## Mean nearest-neighbour distance and electron affinity computed for films that contain potassium

I calculated the mean nearest-neighbour distance and electron affinity of 14 films that contain potassium with r2SCAN, using VASP, and the values are collected in the table below.

```
crystal,crystal structure,film,mean nearest-neighbour distance (Å),electron affinity (eV)
KMgBi(100),P4/nmm,9.7 Å,3.1144,2.6
KInS2(11-20),R-3m,7.8 Å,2.6787,2.5
K4HfCS6(010),Imm2,11.3 Å,2.3781,3.0
K2PtSi2(11-20),P-3m1,8.6 Å,2.6387,3.6
RbKIBr(110),P4/mmm,6.9 Å,3.4458,1.2
K2Zn6O7(110),P4_2/mnm,7.7 Å,1.9933,3.2
KHgS(001),C2/m,21.3 Å,2.8423,1.9
KNO3(11-20),R3m,8.3 Å,1.5560,2.8
KAsF6(11-20),R-3,3.7 Å,1.8621,3.1
KTcO4(001),I4_1/a,6.3 Å,1.8866,4.0
KSb2(010),C2/m,6.3 Å,3.0225,2.3
K2S(111),antifluorite,17.2 Å,3.2041,0.8
KLuS2(11-20),R-3m,6.0 Å,2.7355,2.2
KSnAs(10-10),P6_3mc,7.1 Å,2.8586,2.7
```

Where the mean nearest-neighbour distance is larger, the electron affinity is mostly smaller. An exception I noticed is K2PtSi2(11-20): its mean nearest-neighbour distance of 2.6387 Å is above the 1.5560 Å of KNO3(11-20), but its electron affinity, 3.6 eV, is larger than the 2.8 eV I get for KNO3(11-20). KTcO4(001) comes out on top in electron affinity at 4.0 eV, while K2S(111) sits at the bottom with 0.8 eV.